Each row is one of 9 crystals that contain tungsten, and the columns give the density, mean nearest-neighbour distance and density of states near the Fermi level. The numbers are calculated, using PBE as implemented in CP2K 2026.2.

| crystal | structure | density (g/cm³) | mean nearest-neighbour distance (Å) | DOS within 0.2 eV of the Fermi level (states/eV per atom) |
|---|---|---|---|---|
| W4MoAs4C | P3m1 | 12.59 | 2.48 | 0.494 |
| TaWMo2C4 | P-6m2 | 10.15 | 2.10 | 0.316 |
| TiWN2 | P3m1 | 9.05 | 1.95 | 0.226 |
| HfTaWC3 | P3m1 | 14.29 | 2.22 | 0.341 |
| WN | WC type | 16.04 | 2.20 | 0.511 |
| TaWMo2P4 | Cm | 9.45 | 2.47 | 0.506 |
| WMo | Ama2 | 14.31 | 2.60 | 0.489 |
| ZrWTe8 | P422 | 6.86 | 2.89 | 0.317 |
| Mn3Pt2W3 | P-6m2 | 16.27 | 2.60 | 0.964 |

Roughly speaking, the crystals that have the higher density of states near the Fermi level are also the ones with the higher density, though there are exceptions. One pair that breaks the pattern is TaWMo2P4 and HfTaWC3. The density of states near the Fermi level of TaWMo2P4 is 0.506 states/eV per atom and that of HfTaWC3 is 0.341 states/eV per atom, yet the density of TaWMo2P4, 9.45 g/cm³, is lower than the 14.29 g/cm³ of HfTaWC3.